For 6 crystals of space group R3m that contain nitrogen, the formation energy, volume per atom and effective electron mass were calculated with TPSS in VASP. The values are collected in the following table.

| crystal | formation energy (eV/atom) | volume per atom (Å³) | electron mass (mₑ) |
|---|---|---|---|
| InBN2 | 0.192 | 10.68 | 0.14 |
| Si4GePbN8 | -0.298 | 9.81 | 0.32 |
| YInN2 | -0.681 | 17.21 | 0.12 |
| HfSi4GeN8 | -0.814 | 9.53 | 0.33 |
| Sc2AlInN4 | -1.208 | 11.08 | 0.44 |
| Sc2AlGaN4 | -1.311 | 10.26 | 0.38 |

The table shows a tendency for the effective electron mass to be smaller in crystals whose formation energy is higher. The comparison of InBN2 with YInN2 departs from the trend: the formation energy is 0.192 eV/atom for InBN2 and -0.681 eV/atom for YInN2, but the effective electron mass is 0.14 mₑ and 0.12 mₑ, so InBN2 has the larger value. The largest effective electron mass in the table belongs to Sc2AlInN4 (0.44 mₑ), the smallest to YInN2 (0.12 mₑ).